This covers 11 crystals of space group P3m1. For each one the table gives volume per atom, formation energy and minimum direct gap, calculated with PBEsol in VASP.

| crystal | volume per atom (Å³) | formation energy (eV/atom) | minimum direct gap (eV) |
|---|---|---|---|
| Cd4Sn2Te3Se3 | 33.889 | −0.30 | 0.3 |
| Al3SbP2 | 23.155 | −0.35 | 0.7 |
| Sr4AlGa3Si4H4 | 18.169 | −0.47 | 1.0 |
| Cd5SnSe4S2 | 28.249 | −0.49 | 0.7 |
| Al2GaP3 | 20.348 | −0.52 | 2.0 |
| Zn6BeHgS8 | 19.294 | −0.73 | 1.2 |
| MgBeCd2S4 | 21.551 | −0.84 | 1.7 |
| LiAgBrCl | 24.769 | −1.05 | 2.1 |
| Al4GaInN6 | 11.399 | −1.06 | 1.4 |
| ScAl2Ga3N6 | 11.529 | −1.06 | 2.6 |
| ScAl4InN6 | 11.869 | −1.22 | 1.6 |

Crystals with a higher formation energy mostly have a smaller minimum direct gap. It's a tendency, not a rule. Compare Al2GaP3 with Al4GaInN6. Al2GaP3 has a higher formation energy (−0.52 eV/atom against −1.06 eV/atom). Its minimum direct gap, though, is larger: 2.0 eV against 1.4 eV.